Computed density of states near the Fermi level, change in volume per atom and substitution energy of selected point defects in crystals that contain niobium

Listed are 8 point defects in crystals that contain niobium with their density of states near the Fermi level, change in volume per atom and substitution energy, as calculated by PBE+D3(BJ) in the unnamed plane-wave code.

```
crystal	crystal structure	defect	DOS within 0.4 eV of the Fermi level (states/eV per atom)	change in volume (%)	substitution energy (eV)
LuNbSe4	P-6m2	Ti-doped, −1% biaxial strain in the (0001) plane, cell of 24 atoms	0.74	-0.20	-0.296
NbSbS4	P-6m2	Ti-doped, cell of 24 atoms	0.53	0.31	-0.146
NbWTe2Se2	P3m1	Bi-doped, cell of 24 atoms	0.38	3.79	3.323
NbWS4	P-6m2	Br-doped, cell of 24 atoms	0.36	-0.33	1.019
HfNbS4	P-3m1	Ta-doped, cell of 24 atoms	0.34	0.13	-0.095
NbMoS4	P-6m2	W-doped, +3% biaxial strain in the (0001) plane, cell of 24 atoms	0.30	-0.22	0.741
NbWMo2S8	Cm	P-doped, cell of 24 atoms	0.30	-0.40	1.937
NbWO4	P-6m2	Al-doped, cell of 24 atoms	0.17	-1.46	0.833
```

At the ends of the range of the change in volume per atom stand Bi-doped NbWTe2Se2 (3.79 %) and Al-doped NbWO4 (-1.46 %). A larger change in volume per atom mostly goes with a higher density of states near the Fermi level. One departure from this is found for Bi-doped NbWTe2Se2 compared with Ti-doped LuNbSe4. The change in volume per atom is larger for Bi-doped NbWTe2Se2 (3.79 % against -0.20 %), but the density of states near the Fermi level is lower (0.38 states/eV per atom against 0.74 states/eV per atom). Defect energies are given for neutral defects, with atoms exchanged with the pure elements.